This section looks at 6 crystals with the rock-salt structure. For each of them, the band gap, volume per atom and longitudinal speed of sound were calculated with vdW-DF2, using SIESTA 5.4.2.

```json
[
  {"crystal": "CsCl", "band gap (eV)": 4.499, "volume per atom (Å³)": 41.7, "longitudinal speed of sound (km/s)": 3.32},
  {"crystal": "RbCl", "band gap (eV)": 4.555, "volume per atom (Å³)": 36.2, "longitudinal speed of sound (km/s)": 3.75},
  {"crystal": "KCl", "band gap (eV)": 4.863, "volume per atom (Å³)": 31.6, "longitudinal speed of sound (km/s)": 4.46},
  {"crystal": "NaCl", "band gap (eV)": 4.975, "volume per atom (Å³)": 23.1, "longitudinal speed of sound (km/s)": 5.06},
  {"crystal": "ScN", "band gap (eV)": 0.156, "volume per atom (Å³)": 12.1, "longitudinal speed of sound (km/s)": 9.48},
  {"crystal": "AlN", "band gap (eV)": 4.192, "volume per atom (Å³)": 8.9, "longitudinal speed of sound (km/s)": 10.86}
]
```

The order of the crystals by volume per atom is the reverse of their order by longitudinal speed of sound for every crystal in the table.